The table below collects the calculated transverse speed of sound and elastic constant C12 of 11 crystals that contain tin, obtained with PET-MAD-S 1.6+D3(BJ) in UPET.

```
crystal                     transverse speed of sound (km/s)  C12 (GPa)
HfSnO4 (P-42_1m)                                         3.6        184
CsRbSnF6 (P3m1)                                          1.8         22
SnO2 (Pa-3)                                              3.9        158
Si3Sn3N8 (P-6)                                           3.7        105
MgSnO3 (R-3)                                             4.0        131
CsSnBr3 (cubic perovskite)                               1.5          9
Ba2ZrSnO6 (P4/mmm)                                       3.9         76
GeSnTe4 (I-4)                                            1.5          7
CsSnCl3 (cubic perovskite)                               1.7         11
SnC (zinc blende)                                        3.5        103
Sn3N4 (P6_3/m)                                           2.3        112
```

A higher elastic constant C12 is, for the most part, accompanied by a higher transverse speed of sound. Against this tendency, Sn3N4 has a higher elastic constant C12 than Ba2ZrSnO6 (112 GPa against 76 GPa) but a lower transverse speed of sound (2.3 km/s against 3.9 km/s). A further exception is found for HfSnO4 and MgSnO3. HfSnO4 has the higher elastic constant C12 (184 GPa against 131 GPa), yet its transverse speed of sound of 3.6 km/s is lower than the 4.0 km/s of MgSnO3. Between GeSnTe4 and HfSnO4 lies the full spread in elastic constant C12, from 7 GPa to 184 GPa.